### Crystals of space group Pm that contain oxygen: calculated formation energy and density

This table collects the formation energy and density of 8 crystals of space group Pm that contain oxygen. Each value was calculated in SevenNet with SevenNet-l3i5.

| crystal | formation energy (eV/atom) | density (g/cm³) |
|---|---|---|
| NbSb2PO10 | −1.574 | 4.321 |
| BaMgSeO | −1.988 | 4.410 |
| Mg2GeSnO6 | −1.913 | 4.750 |
| Hf4Te3SO20 | −1.978 | 4.804 |
| BaZnSeO | −1.642 | 5.303 |
| TaNb5S4O4 | −1.441 | 5.658 |
| BaCdSeO | −1.527 | 5.758 |
| BaHgSeO | −1.276 | 7.069 |

In general, a higher formation energy goes with a higher density, although the trend is not strict. One counterexample is NbSb2PO10, whose formation energy of −1.574 eV/atom is higher than that of Hf4Te3SO20 (−1.978 eV/atom). Its density of 4.321 g/cm³ is nevertheless lower than the 4.804 g/cm³ found for Hf4Te3SO20. With 7.069 g/cm³, the density of BaHgSeO is the highest in the table. That of NbSb2PO10, 4.321 g/cm³, is the lowest. The series BaZnSeO 5.303 g/cm³, BaCdSeO 5.758 g/cm³, BaHgSeO 7.069 g/cm³ differs in only one element, taken from successive rows of the same group. The density rises at each step.